**Calculated minimum direct gap and effective electron mass for crystals that contain oxygen**

I ran EV93 calculations in VASP for 7 crystals that contain oxygen, and the table collects their minimum direct gap and effective electron mass. The crystal structures were relaxed with HSE06 before these calculations. The mean atomic mass column comes from the chemical formula alone.

```
crystal    structure  minimum direct gap (eV)  mean atomic mass (u)  electron mass (mₑ)
In2CdSiO6        R-3                    1.917                 46.61                0.23
Al2O3           R-3c                    6.679                 20.39                0.39
Lu2CdSiO6        R-3                    4.116                 58.64                0.41
Y2CdSiO6         R-3                    4.477                 41.43                0.50
NbGaO4          P2/c                    3.474                 37.77                1.12
Ba3Lu2O6      I4/mmm                    3.005                 77.99                1.20
VAuO3            R-3                    0.623                 59.18                2.42
```

As a rule, the higher the mean atomic mass, the smaller the minimum direct gap, although the trend is not strict. Lu2CdSiO6 does not fit the trend. Compared with In2CdSiO6, its mean atomic mass is higher (58.64 u against 46.61 u), while its minimum direct gap is larger (4.116 eV against 1.917 eV). Of all entries, Al2O3 has the largest minimum direct gap, at 6.679 eV, and VAuO3 has the smallest, at 0.623 eV.

These calculations say nothing about whether every crystal listed here can actually be made, and some are known only on paper.